# Computed volume per atom, band gap and shear modulus for crystals that contain phosphorus

For 6 crystals that contain phosphorus, the table lists volume per atom, band gap and shear modulus. These are calculated values, obtained with LDA in CP2K 2026.2. With LDA, calculated band gaps usually fall short of the measured ones.

```
crystal        structure  volume per atom (Å³)  band gap (eV)  shear modulus (GPa)
In6SbAsP4           C222                26.697            0.0                 29.6
AlGaIn4As2P4        C222                23.926            0.6                 35.8
Al3Ga3Sb2As3P       P31m                23.567            0.9                 40.6
Ga3Sb2P             Imm2                24.814            0.2                 40.0
ZnP4              P2_1/c                17.455            0.0                 40.0
In4SbAs2P          P-42m                28.390            0.0                 26.4
```

The table suggests that the volume per atom tends to be smaller in crystals whose shear modulus is higher, at least as a rule. Take Al3Ga3Sb2As3P and ZnP4, which do not fit: the shear modulus of Al3Ga3Sb2As3P is higher (40.6 GPa, against 40.0 GPa for ZnP4), whilst its volume per atom is larger (23.567 Å³, against 17.455 Å³). If you take the 3 crystals that contain indium, their mean shear modulus comes to 30.6 GPa, against 40.2 GPa for the remainder. Al3Ga3Sb2As3P has the highest shear modulus in the table, at 40.6 GPa, and In4SbAs2P the lowest, at 26.4 GPa.